I ran PBE calculations in VASP 6.6.1 for 15 crystals of space group R3m. The table gives their density and bulk modulus.

```
crystal      density (g/cm³)  bulk modulus (GPa)
Na3LiBrCl3              1.87               17.52
GeSb7                   6.24               32.28
BiSb7                   6.74               33.65
GeSe                    5.32               35.37
NbCu3Se3S               5.01               35.47
GaInSb2                 5.34               39.70
GaInBiAs                6.18               42.06
ZnCd4TeSe4              5.35               43.79
MgCdSe2                 4.32               45.08
Al2GaIn2As5             4.66               56.36
Al4GaSb2As3             4.11               57.67
Ga3B2SbAs4              5.20               70.43
InBPN                   5.00              124.34
AlInHgO4                7.45              147.27
Sc2AlGaN4               4.87              208.95
```

Sc2AlGaN4 has the highest bulk modulus in the table, at 208.95 GPa. Na3LiBrCl3 has the lowest, at 17.52 GPa. Sorting by bulk modulus doesn't bring the density into any clear order.

One limit applies to the whole list. The calculations do not show whether the crystals can be made, and some are only on paper.